A table of shear modulus and elastic constant C44 for crystals that contain aluminium

All of the numbers in the following table come from calculations with PET-OMAD-S, run in UPET 0.3.1. They give the shear modulus and elastic constant C44 of 18 crystals that contain aluminium.

```
crystal	structure	shear modulus (GPa)	C44 (GPa)
LuAl3	Cu3Au type	54.50	60
TaNbAl10	R-3	81.63	99
Y6AlInN8	P-42m	32.95	44
AlPt	P2_13	71.12	67
Y2Al2GaN5	R3m	46.06	21
GaAlSb2	I-42d	28.10	37
Al3AsP2	P-3m1	46.11	63
Al2CS	P3m1	60.39	44
Nb6AlAs	Pm-3	64.35	56
TiAl3	I4/mmm	82.61	90
Zr2Al3Tl3	P-4m2	31.52	34
TiAlN	I-4m2	63.36	85
AlGaIn2Sb4	P3m1	21.76	19
Al3Ag	P-6m2	24.85	21
SrAlGeH	P3m1	37.56	40
NbAl2Ru3	P-3m1	111.34	108
Al2CuPt	P-6m2	47.38	68
V2AlRe	Heusler	48.60	92
```

Reading down the column, we find that the shear modulus is highest for NbAl2Ru3, at 111.34 GPa, and lowest for AlGaIn2Sb4, at 21.76 GPa. As a rule of thumb for this table, a higher elastic constant C44 mostly comes with a higher shear modulus, even if not every pair of crystals follows it. An exception can be found in Al2CuPt and Nb6AlAs. With 68 GPa, Al2CuPt has a higher elastic constant C44 than Nb6AlAs with 56 GPa, yet its shear modulus (47.38 GPa) is lower than the shear modulus of Nb6AlAs (64.35 GPa).